For a first look at point defects in crystals that contain silicon, the table shows the density of states near the Fermi level, maximum shift of a host atom and defect formation energy of 12 of them, as calculated with PBE in the unnamed code.

| crystal | crystal structure | defect | DOS within 0.4 eV of the Fermi level (states/eV per atom) | max. shift of a host atom (Å) | defect formation energy (eV) |
|---|---|---|---|---|---|
| Si2GeC | Pmn2_1 | Si-on-C antisite, cell of 32 atoms | 0.2 | 0.3 | 0.33 |
| Co3NiSi8 | I4/mmm | C interstitial, cell of 25 atoms | 0.2 | 1.2 | 3.59 |
| Si4GeSn3 | P2 | Si vacancy (site 2 of 3), cell of 31 atoms | 0.2 | 0.7 | 1.47 |
| Co2NiSi6 | I4/mmm | Si vacancy (next to 4 Co), cell of 44 atoms | 0.3 | 0.1 | 2.28 |
| Pd2Pt2Si3Ge | Pm | Si interstitial, cell of 33 atoms | 0.3 | 1.7 | 2.91 |
| NiPtSi2 | Pmn2_1 | Ni vacancy, cell of 31 atoms | 0.3 | 0.1 | 1.78 |
| NiPdSi2 | P2_1/m | Pd interstitial, cell of 33 atoms | 0.3 | 2.4 | 0.28 |
| Co2Ni2Si7Ge | Fmm2 | Si vacancy (site 3 of 5), cell of 23 atoms | 0.3 | 0.1 | 1.97 |
| Ni4Si3Ge | Pm | C interstitial, cell of 33 atoms | 0.3 | 0.2 | 2.87 |
| CoSi2 | fluorite | Co vacancy, cell of 23 atoms | 0.4 | 0.0 | 2.53 |
| ZrTiSi2Ge2 | F222 | Ge-on-Ti antisite, cell of 36 atoms | 0.4 | 0.2 | 3.63 |
| Ti2SiGe | Pmmm | Ti-on-Si antisite, −1.2% biaxial strain in the (100) plane, cell of 32 atoms | 0.8 | 0.2 | 0.63 |

If you compare the density of states near the Fermi level with the defect formation energy, no clear pattern shows up in this table. The highest defect formation energy belongs to the Ge-on-Ti antisite in ZrTiSi2Ge2 (3.63 eV), and the lowest to the Pd interstitial in NiPdSi2 (0.28 eV).

The defects are neutral. Their energies assume that atoms are exchanged with the pure elements.